For 10 crystals of three elements, the formation energy and mean nearest-neighbour distance were calculated with PBE using VASP, and the results are given below. Unlike the other columns, the mean atomic mass follows directly from each formula.

| crystal | formation energy (eV/atom) | mean atomic mass (u) | mean nearest-neighbour distance (Å) |
|---|---|---|---|
| Ti7NiSi8 (Cm) | -0.64 | 39 | 2.46 |
| TiSiO4 (C2) | -2.91 | 23 | 1.67 |
| Ga2InN3 (Cm) | -0.22 | 49 | 2.00 |
| CoPd3Si8 (R-3m) | -0.26 | 50 | 2.41 |
| NiAu2Sn (F-43m) | 0.02 | 143 | 2.83 |
| Fe2CoRu (P4/mmm) | 0.09 | 68 | 2.50 |
| HfPb3F10 (Pmmm) | -2.80 | 71 | 2.35 |
| CsBiF6 (R-3) | -2.23 | 57 | 2.18 |
| Zn2In3Ag3 (P-6m2) | 0.06 | 100 | 2.88 |
| In7Cu4Sn (P-43m) | -0.01 | 98 | 2.77 |

- A larger mean nearest-neighbour distance is, as a rule, accompanied by a higher formation energy.
- Ti7NiSi8 departs from this pattern relative to Ga2InN3. Its mean nearest-neighbour distance is larger, 2.46 Å against 2.00 Å, while its formation energy is lower, -0.64 eV/atom against -0.22 eV/atom.
- NiAu2Sn compared with Fe2CoRu gives a second exception. Its mean nearest-neighbour distance is larger (2.83 Å against 2.50 Å), and its formation energy is nevertheless lower (0.02 eV/atom against 0.09 eV/atom).
- The 3 crystals that contain indium have a mean formation energy of -0.06 eV/atom, the others one of -1.25 eV/atom.
- The formation energy is highest for Fe2CoRu (0.09 eV/atom) and lowest for TiSiO4 (-2.91 eV/atom).